Crystals of space group P-3m1 and their mean nearest-neighbour distance and density

Below are 12 crystals of space group P-3m1. The columns give their mean nearest-neighbour distance and density. These values come from r2SCAN+rVV10 calculations in the unnamed plane-wave code. The mean atomic mass does not come from the calculations. The formula fixes it.

| crystal | mean atomic mass (u) | mean nearest-neighbour distance (Å) | density (g/cm³) |
|---|---|---|---|
| Hg2PbSe2S | 133.1 | 2.8500 | 9.22 |
| PtSnTe4 | 137.4 | 2.8387 | 8.13 |
| SnPb2Se3 | 128.3 | 3.0335 | 7.55 |
| TiTl4SnF12 | 67.3 | 2.1311 | 7.02 |
| ZrHf2Se6 | 102.4 | 2.6763 | 6.71 |
| GeSb4Te7 | 121.1 | 3.0055 | 6.35 |
| Ga4GeTe7 | 103.7 | 2.7725 | 6.34 |
| ZrSnTe4 | 120.1 | 2.9253 | 6.24 |
| Sr3Nb2ZnO9 | 43.9 | 2.1279 | 5.68 |
| Co2NiSi6 | 38.3 | 2.2811 | 5.08 |
| InBN2 | 38.4 | 1.8207 | 4.66 |
| MgH2O2 | 11.7 | 1.1860 | 2.47 |

Of all crystals here, Hg2PbSe2S has the highest density. Its value is 9.22 g/cm³. The lowest density is that of MgH2O2, at 2.47 g/cm³. The density mostly grows with the mean atomic mass. A few crystals may break this pattern. ZrSnTe4 and TiTl4SnF12 go against this tendency. ZrSnTe4 has the higher mean atomic mass, 120.1 u against 67.3 u. Yet its density is lower, 6.24 g/cm³ against 7.02 g/cm³. Density is mean atomic mass over volume per atom. The atoms of ZrSnTe4 are heavier than those of TiTl4SnF12. But they take up more room, 31.96 Å³ against 15.92 Å³. The larger volume wins. Hence ZrSnTe4 is the less dense crystal.